The following table contains elastic constant C33, elastic constant C13, bulk modulus and longitudinal speed of sound for 13 crystals that contain nitrogen. The values were calculated with SevenNet at the SevenNet-l3i5 level.

```
crystal            C33 (GPa)  C13 (GPa)  bulk modulus (GPa)  longitudinal speed of sound (km/s)
TaAlN2 (P-3m1)        724.33       71.3                 284                                7.13
Al3P2N (I-4m2)        107.81       76.2                  92                                7.53
ScIn3N4 (P3m1)        176.92       84.6                 124                                5.61
ZrHf2TiN4 (I-4m2)     503.71      140.8                 261                                6.53
Nb3VCN3 (P3m1)        770.12      157.0                 327                                8.34
ZrHfVN3 (P3m1)        314.05      162.8                 226                                6.18
Hf2NbMoN4 (I-4m2)     546.20      164.6                 281                                5.82
HfTi2N3 (P-3m1)       430.59      193.5                 267                                7.23
Cr2WMoN4 (P3m1)       749.45      197.1                 327                                6.82
Nb5C2N3 (R-3m)        393.41      215.1                 272                                7.29
TiTaNbN3 (I4mm)       461.05      215.1                 308                                6.57
CrW3MoN5 (P3m1)       661.98      221.7                 352                                5.97
Zr2MoN3 (P-3m1)       315.56      242.3                 279                                6.97
```

The values in the table give no indication of a clear link between the longitudinal speed of sound and the elastic constant C33. Among the crystals listed, Nb3VCN3 has the highest longitudinal speed of sound, at 8.34 km/s, and ScIn3N4 the lowest, at 5.61 km/s. The elastic constant C33 is 724.33 GPa for TaAlN2 and 430.59 GPa for HfTi2N3, a clear difference, even though the longitudinal speed of sound is almost the same (7.13 km/s and 7.23 km/s).